We consider 9 crystals that contain rhenium. Their elastic constant C13 and elastic constant C33 were calculated with SevenNet at the SevenNet-l3i5 level and are listed below.

| crystal | structure | C13 (GPa) | C33 (GPa) |
|---|---|---|---|
| PdIrRe6 | P-6m2 | 253.2 | 584.1 |
| AgRe4 | I4/mmm | 250.3 | 363.8 |
| Re2W3 | R-3m | 222.6 | 558.0 |
| ZnAlRe2 | P4/mmm | 170.9 | 311.2 |
| Sr2ReGeO6 | P-3m1 | 53.3 | 157.7 |
| ReMoO6 | P4/mmm | 37.3 | 520.5 |
| Re3MoTe4S4 | R3m | 36.8 | 62.7 |
| AgReO4 | I4_1/a | 27.5 | 50.3 |
| K2ReCl2F4 | P4/mmm | 8.7 | 35.4 |

PdIrRe6 shows the highest elastic constant C33 in the table (584.1 GPa), while the lowest belongs to K2ReCl2F4 (35.4 GPa). As the elastic constant C13 increases, the elastic constant C33 mostly increases too. Not every pair follows this pattern. For ZnAlRe2 the elastic constant C13 is 170.9 GPa and for ReMoO6 it is 37.3 GPa, so ZnAlRe2 has the higher elastic constant C13, yet the elastic constant C33 of ZnAlRe2, 311.2 GPa, is lower than the 520.5 GPa of ReMoO6. Although the elastic constant C13 is almost equal for ReMoO6 (37.3 GPa) and Re3MoTe4S4 (36.8 GPa), the elastic constant C33 differs markedly, at 520.5 GPa against 62.7 GPa.